For this entry we calculated the minimum direct gaps of 14 crystals of three elements, using r2SCAN+rVV10 as implemented in VASP. Keep in mind that the geometries were taken from a PBE+D3(BJ) relaxation done beforehand. The mean atomic mass is not a calculated result. It follows directly from the formula.

```
crystal           minimum direct gap (eV)  mean atomic mass (u)
Li4I2O (I4/mmm)                     5.179                    43
VAsO5 (Pmn2_1)                      2.038                    29
ZnSnO2 (P4mm)                       2.026                    54
WTeSe (P6_3mc)                      1.502                   130
In2PBr (Pmn2_1)                     1.214                    85
SnPbP2 (R3m)                        0.989                    97
Mo4Se3S5 (P3m1)                     0.910                    65
SnPbI6 (R3)                         0.903                   136
WSeS (P3m1)                         0.818                    98
AlB5P6 (P-6m2)                      0.809                    22
AlB5As6 (P-6m2)                     0.720                    44
ZrHf3Se8 (P2/m)                     0.668                   105
GeSn3Se8 (P-3m1)                    0.613                    88
AlBP2 (P-6m2)                       0.280                    25
```

Do not look for a trend between the mean atomic mass and the minimum direct gap here, because the table does not show one.